The following table gathers calculated values of the surface energy and work function for 18 films with (010) faces. All of them come from PBE calculations carried out in GPAW 26.7.0.

```
crystal          crystal structure    film  surface energy (J/m²)  work function (eV)
Ge2Sb2Te5(010)                  Cm   9.2 Å                   0.18               4.686
GeSnSb2Te5(010)                 Cm   9.3 Å                   0.18               4.689
Zn2CrTe3(010)                 Imm2  13.2 Å                   0.22               4.793
AuPdSn8(010)                  C222  11.8 Å                   0.33               4.006
SiGe2Pb(010)                    Cm   6.3 Å                   0.51               4.187
K2CuAs(010)                   Cmcm  15.2 Å                   0.54               2.623
TiPdSi2(010)                Pmn2_1  11.8 Å                   0.75               4.585
Al3Ga2(010)                   C2/m   8.8 Å                   0.78               3.919
YTlGe(010)                    Cmcm  20.7 Å                   0.84               3.453
KCO2(010)                     Pbam  16.6 Å                   1.38               3.895
BeAl2Ni3(010)                 Cmmm  12.0 Å                   1.43               4.635
NiCu5(010)                    C2/m   3.6 Å                   1.58               4.774
Pt2SiGe(010)                Pmc2_1   6.1 Å                   1.58               4.735
TiAl6W(010)                   C2/m   5.7 Å                   1.83               4.384
TiVSi4(010)                   Amm2   5.2 Å                   1.87               4.505
WMo3Si8(010)                  Immm   7.9 Å                   2.29               4.435
W3MoSi8(010)                  Immm  11.8 Å                   2.45               4.467
TaMo5(010)                    Cmmm  20.2 Å                   2.85               4.485
```

Knowing the surface energy of a crystal here tells us little about its work function, since the two do not appear to be related in any clear way. The work function is largest for Zn2CrTe3(010) (4.793 eV) and smallest for K2CuAs(010) (2.623 eV).